For 18 crystals that contain yttrium, the table gives the band gap, volume per atom and Debye temperature as we calculate them with PBE, using the unnamed code.

| crystal | band gap (eV) | volume per atom (Å³) | elastic Debye temperature (K) |
|---|---|---|---|
| Y2InPb5 (I4/mmm) | 0.000 | 28.694 | 133.1 |
| Y2InTl5 (I4/mmm) | 0.000 | 26.979 | 139.1 |
| YNiSb (half-Heusler) | 0.301 | 21.471 | 336.8 |
| LuYTa2O8 (P2) | 4.187 | 12.503 | 351.0 |
| Y2Al5In (I4/mmm) | 0.000 | 20.284 | 429.6 |
| YTaO4 (C2/c) | 4.133 | 12.542 | 432.7 |
| YCoO3 (cubic perovskite) | 0.000 | 10.412 | 461.6 |
| YAl2 (cubic Laves) | 0.000 | 20.356 | 471.9 |
| Y2O3 (C2/m) | 4.031 | 13.975 | 473.5 |
| YGaO3 (R3c) | 3.419 | 11.732 | 480.5 |
| YAlIn2N4 (Cmmm) | 0.316 | 12.291 | 522.1 |
| Y2Al8Co (P4/mmm) | 0.000 | 18.059 | 526.3 |
| Y2Si2O7 (P2_1/c) | 4.994 | 13.197 | 559.5 |
| YCoO3 (Pnma) | 0.346 | 10.475 | 588.1 |
| YAlO3 (Imma) | 4.405 | 10.396 | 657.7 |
| Y2Si3N4O3 (P-42_1m) | 2.838 | 12.014 | 670.1 |
| YAlO3 (cubic perovskite) | 2.860 | 10.239 | 769.7 |
| YSc4AlN6 (C2/m) | 0.247 | 11.626 | 792.0 |

- As a tendency, the table pairs a higher Debye temperature with a smaller volume per atom.
- Y2Si2O7 and YCoO3 (cubic perovskite) go against this tendency: Y2Si2O7 has the higher Debye temperature (559.5 K against 461.6 K), yet its volume per atom is larger, 13.197 Å³ against 10.412 Å³.
- The 4 crystals that contain indium have a mean Debye temperature of 306.0 K, the others one of 540.8 K.
- The Debye temperature is highest for YSc4AlN6, at 792.0 K, and lowest for Y2InPb5, at 133.1 K.

Volumes from PBE tend to be slightly larger than measured ones, which makes densities slightly too low.